## Table of Fermi velocity, density of states near the Fermi level, maximum atomic spin moment and degree of spin polarisation near the Fermi level for crystals of space group Pmm2

The table lists Fermi velocity, density of states near the Fermi level, maximum atomic spin moment and degree of spin polarisation near the Fermi level for 12 crystals of space group Pmm2. All values were calculated with PBE in FLEUR MaX-R8.1. The crystal structures had been relaxed beforehand with PBEsol.

```
crystal   mean Fermi velocity (×10⁵ m/s)  DOS within 0.2 eV of the Fermi level (states/eV per atom)  max. spin moment of an atom (μB)  degree of spin polarisation (%)
MnCoNiPd                           2.872                                                       0.79                               3.3                               41
FeCoNiPt                           2.825                                                       1.00                               2.8                               61
CoCuAg2                            2.739                                                       0.93                               1.7                               68
Co2NiCu                            2.693                                                       1.01                               1.7                               69
Co3Ir                              2.688                                                       1.14                               1.8                                7
CoAg3                              2.645                                                       0.96                               1.8                               71
Co2AgIr                            2.575                                                       1.03                               1.8                               38
Co2NiAg                            2.456                                                       1.12                               1.8                               69
MnNi2Pt                            2.429                                                       1.05                               3.4                               15
FeCo3                              2.237                                                       1.10                               2.4                               52
CoNi2Pd                            2.173                                                       1.39                               1.9                               78
Ni3Ir                              1.830                                                       1.71                               0.7                               37
```

In most pairs of crystals, the one with the higher Fermi velocity has the lower density of states near the Fermi level. One exception is Co3Ir. Its Fermi velocity of 2.688 ×10⁵ m/s exceeds the 2.429 ×10⁵ m/s of MnNi2Pt. Its density of states near the Fermi level, 1.14 states/eV per atom, is nevertheless higher than the 1.05 states/eV per atom of MnNi2Pt. Co2NiCu and CoAg3 form another exception. Co2NiCu has the higher Fermi velocity of the two, at 2.693 ×10⁵ m/s against 2.645 ×10⁵ m/s. Its density of states near the Fermi level, however, is higher than that of CoAg3, at 1.01 states/eV per atom against 0.96 states/eV per atom. The Fermi velocity is highest for MnCoNiPd (2.872 ×10⁵ m/s). It is lowest for Ni3Ir (1.830 ×10⁵ m/s).